Calculated values of formation energy, band gap and volume per atom for crystals of space group P-6m2

The following table contains calculated formation energy, band gap and volume per atom for 9 crystals of space group P-6m2. The calculations were done with PBE+D3(BJ) in ABINIT. Note on the mean atomic mass: it follows from the formula and does not depend on the calculations.

```
crystal  formation energy (eV/atom)  mean atomic mass (u)  band gap (eV)  volume per atom (Å³)
B4AsN3                       0.2092                  20.0          0.343                11.409
Al4PN3                      −0.0913                  22.6          0.973                17.223
B4SbN3                       1.1929                  25.9          0.000                12.762
Al4SeS3                     −0.8562                  35.4          1.273                22.207
Ga2PN                        0.4345                  46.1          0.000                19.629
GaInS2                      −0.6355                  62.2          0.968                23.865
In2PN                        0.7281                  68.7          0.000                21.131
GaInSe2                     −0.4969                  85.6          0.370                26.904
CdPbSeS                     −0.3539                 107.7          0.000                32.353
```

The smallest volume per atom in this set is that of B4AsN3 (11.409 Å³), and the largest is that of CdPbSeS (32.353 Å³). There is a general tendency for the mean atomic mass to be higher when the volume per atom is larger.

For Al4PN3 and B4SbN3, the trend is reversed: Al4PN3 has the larger volume per atom of the two (17.223 Å³ and 12.762 Å³), but the mean atomic mass of Al4PN3 (22.6 u) is lower than that of B4SbN3 (25.9 u). Of the crystals in the table, 5 contain nitrogen. Their mean volume per atom is 16.431 Å³, while that of the others is 26.332 Å³.